# Crystals that contain barium: calculated band gap and formation energy

Each row of the table below is one of 12 crystals that contain barium. The columns give the band gap and formation energy, which we calculated with HSE06 in VASP.

```
crystal             band gap (eV)  formation energy (eV/atom)
Ba4BiPSe (I4mm)             0.771                      −1.178
BaCu2O2 (I4_1/amd)          2.684                      −1.458
BaNbNO2 (P4mm)              2.863                      −2.410
Ba2MgO3 (P-3m1)             3.479                      −2.376
BaZnO2 (Cmcm)               3.866                      −2.125
BaCaSnO4 (Cmc2_1)           4.253                      −2.417
BaLi2O2 (I4_1/amd)          4.257                      −2.020
Ba2ZrO4 (I4/mmm)            4.631                      −3.255
BaCaScTaO6 (F-43m)          4.712                      −3.287
BaCaScNbO6 (R3)             4.807                      −3.259
Ba2ZrHfO6 (P4/mmm)          4.845                      −3.517
Ba3Zr2HfO9 (P-3m1)          4.847                      −3.504
```

The band gap and the formation energy tended to move in opposite directions. Crystals whose band gap was larger mostly had a formation energy that was lower. Not all crystals followed this. Compared with BaNbNO2, BaLi2O2 had a larger band gap, 4.257 eV against 2.863 eV, and still a higher formation energy, −2.020 eV/atom against −2.410 eV/atom.

We should add that not every crystal in this list is known to be makeable. Calculations like ours do not show this, and some of the crystals exist only on paper.